Calculated work function and density of states near the Fermi level for films that contain tantalum

For 6 films that contain tantalum, we calculated the work function and density of states near the Fermi level with rev-vdW-DF2 in VASP 6.6.1, and the results are listed in the table. The crystal structures were relaxed beforehand with a different method, r2SCAN.

\begin{tabular}{lrrrr}
\hline
crystal & crystal structure & film & work function (eV) & DOS within 0.2 eV of the Fermi level (states/eV per atom) \\
\hline
TaSiC2(11-20) & R3m & 9.6 Å & 4.28 & 0.269 \\
TaSi2(11-20) & P6\_222 & 8.7 Å & 4.38 & 0.346 \\
TaC(001) & rock salt & 4.4 Å & 3.63 & 0.389 \\
TaW2Mo2(100) & C2/m & 19.4 Å & 4.61 & 0.626 \\
TiTaRu2(110) & P4/mmm & 4.3 Å & 4.59 & 0.829 \\
Ta3WMo2(101) & P4/mmm & 9.1 Å & 4.10 & 0.865 \\
\hline
\end{tabular}

Knowing the work function of a crystal here tells you little about its density of states near the Fermi level. Of all the crystals listed, Ta3WMo2(101) has the highest density of states near the Fermi level (0.865 states/eV per atom) and TaSiC2(11-20) the lowest (0.269 states/eV per atom).